**Band gaps of crystals of three elements**

Collected here are 10 crystals of three elements together with their band gaps, as calculated in VASP 6.6.1 with HSE06. The geometries were taken from an earlier relaxation with PBEsol, a method different from the one used here. The mean atomic mass in the table is not a result of the calculations but follows directly from the formula.

<table>
<tr><th>crystal</th><th>structure</th><th>band gap (eV)</th><th>mean atomic mass (u)</th></tr>
<tr><td>Si2CO6</td><td>C2</td><td>8.250</td><td>18.24</td></tr>
<tr><td>LiBF4</td><td>Cmcm</td><td>10.902</td><td>15.62</td></tr>
<tr><td>LaScO3</td><td>R-3c</td><td>5.843</td><td>46.37</td></tr>
<tr><td>Ta2ZnO6</td><td>P4_2/mnm</td><td>4.439</td><td>58.14</td></tr>
<tr><td>ScBiN2</td><td>C2/m</td><td>0.795</td><td>70.49</td></tr>
<tr><td>MgOsO3</td><td>R-3</td><td>0.000</td><td>52.51</td></tr>
<tr><td>YOF</td><td>R-3m</td><td>6.743</td><td>41.30</td></tr>
<tr><td>ScAgO2</td><td>P6_3/mmc</td><td>3.692</td><td>46.21</td></tr>
<tr><td>K5LiSe3</td><td>P-62m</td><td>2.287</td><td>48.82</td></tr>
<tr><td>Sr2TiO4</td><td>I4/mmm</td><td>3.453</td><td>41.01</td></tr>
</table>

Crystals with a larger band gap tend to have a lower mean atomic mass. LaScO3 and Sr2TiO4 provide a counterexample. The band gap of LaScO3 is larger (5.843 eV against 3.453 eV), but the mean atomic mass of LaScO3 is higher (46.37 u against 41.01 u). The comparison of Ta2ZnO6 and K5LiSe3 gives one more exception, because Ta2ZnO6 has the larger band gap (4.439 eV against 2.287 eV) and still a mean atomic mass that is higher, namely 58.14 u for Ta2ZnO6 compared with 48.82 u for K5LiSe3.